## Computed band gap, ionisation energy and electron affinity for a set of sheets that contain oxygen

We report the band gap, ionisation energy and electron affinity of 8 sheets that contain oxygen. Every value results from a calculation with PBEsol+D3(BJ) in GPAW. The crystal structures come from a prior relaxation with PBE+D3(BJ).

```json
[
  {"crystal": "Li4I2O", "form": "single layer", "band gap (eV)": 4.48, "ionisation energy (eV)": 6.02, "electron affinity (eV)": 1.5},
  {"crystal": "SbPO4", "form": "2 layers", "band gap (eV)": 3.95, "ionisation energy (eV)": 6.21, "electron affinity (eV)": 2.3},
  {"crystal": "SnO", "form": "single layer", "band gap (eV)": 2.99, "ionisation energy (eV)": 5.27, "electron affinity (eV)": 2.3},
  {"crystal": "BiClO", "form": "3 layers", "band gap (eV)": 2.52, "ionisation energy (eV)": 7.48, "electron affinity (eV)": 5.0},
  {"crystal": "Bi2BrClO2", "form": "single layer", "band gap (eV)": 2.39, "ionisation energy (eV)": 7.17, "electron affinity (eV)": 4.8},
  {"crystal": "TeO2", "form": "2 layers", "band gap (eV)": 2.20, "ionisation energy (eV)": 5.51, "electron affinity (eV)": 3.3},
  {"crystal": "LiIO4", "form": "4 layers", "band gap (eV)": 1.92, "ionisation energy (eV)": 8.40, "electron affinity (eV)": 6.5},
  {"crystal": "Sb2Te2O", "form": "single layer", "band gap (eV)": 0.93, "ionisation energy (eV)": 4.47, "electron affinity (eV)": 3.5}
]
```

Of all entries, Li4I2O shows the largest band gap, at 4.48 eV, while Sb2Te2O shows the smallest band gap, at 0.93 eV. The electron affinity and the band gap run in opposite directions: where the electron affinity is larger, the band gap is usually smaller. One exception is BiClO: its electron affinity is larger than that of TeO2 (5.0 eV against 3.3 eV), yet its band gap is larger (2.52 eV against 2.20 eV).